Listed here are 14 films with (010) faces together with their minimum direct gap and electron affinity. The values were computed with LDA in VASP. Structural relaxation had been carried out earlier with PBE, not with the method of these calculations.

\begin{tabular}{lrrrr}
\hline
crystal & crystal structure & film & minimum direct gap (eV) & electron affinity (eV) \\
\hline
Ge4SnTe4S(010) & Cm & 4.2 Å & 0.92 & 4.2 \\
Cd4SeS3(010) & Cm & 6.4 Å & 1.77 & 4.5 \\
ZrO2(010) & P2\_1/c & 10.5 Å & 2.12 & 1.9 \\
Ge2SnTe3(010) & Cm & 6.5 Å & 0.65 & 4.5 \\
SiO2(010) & Cc & 8.8 Å & 1.57 & 5.4 \\
ZrHf3O8(010) & Cmmm & 10.4 Å & 2.67 & 4.7 \\
AlH3(010) & Pnnm & 7.4 Å & 2.66 & 4.3 \\
SiGeO4(010) & Cmmm & 9.3 Å & 1.78 & 6.1 \\
ScInS3(010) & Cm & 7.6 Å & 1.37 & 5.2 \\
Ge2TeS(010) & Cm & 6.0 Å & 0.97 & 4.5 \\
KYC4(010) & C2/m & 5.8 Å & 2.29 & 3.5 \\
MgSn2O3(010) & P2\_1/m & 8.0 Å & 1.46 & 3.5 \\
NbVO5(010) & Cm & 9.3 Å & 1.75 & 5.5 \\
HfTiO4(010) & P2\_1/c & 9.5 Å & 2.83 & 5.1 \\
\hline
\end{tabular}

The largest minimum direct gap in the table is that of HfTiO4(010), at 2.83 eV, and the smallest is that of Ge2SnTe3(010), at 0.65 eV. A plot of the electron affinity against the minimum direct gap for these crystals would show no clear trend. Of the crystals listed, 3 contain tellurium. Their mean minimum direct gap is 0.85 eV, while that of the others is 2.02 eV.